The table below gives calculated values of the gap between filled and empty levels, defect formation energy and maximum shift of a host atom for 6 point defects in crystals that contain nitrogen. All calculations used PBEsol as implemented in Quantum ESPRESSO 7.5.

| crystal | crystal structure | defect | gap between filled and empty levels (eV) | defect formation energy (eV) | max. shift of a host atom (Å) |
|---|---|---|---|---|---|
| Ga2B3N5 | Cm | N vacancy (site 5 of 5), cell of 29 atoms | 0.00 | 4.7 | 0.6 |
| LaBN2 | P-1 | B interstitial, cell of 25 atoms | 0.00 | 3.5 | 0.3 |
| Si3Ge3N8 | R3 | Ge-on-Si antisite, cell of 28 atoms | 2.95 | 2.3 | 0.1 |
| Si2GeN4 | Cc | Ge-on-Si antisite (site 2 of 2), cell of 28 atoms | 3.27 | 2.3 | 0.1 |
| Sc2AlN3 | C2/m | Al-on-Sc antisite (site 1 of 2), cell of 24 atoms | 0.62 | 1.5 | 0.1 |
| InAlN2 | Cm | H interstitial, +1% biaxial strain in the (10-10) plane, cell of 33 atoms | 0.00 | 1.3 | 0.2 |

Across the table, maximum shift of a host atom and gap between filled and empty levels broadly move in opposite directions. The defects are neutral, and their energies refer to atoms exchanged with the pure elements.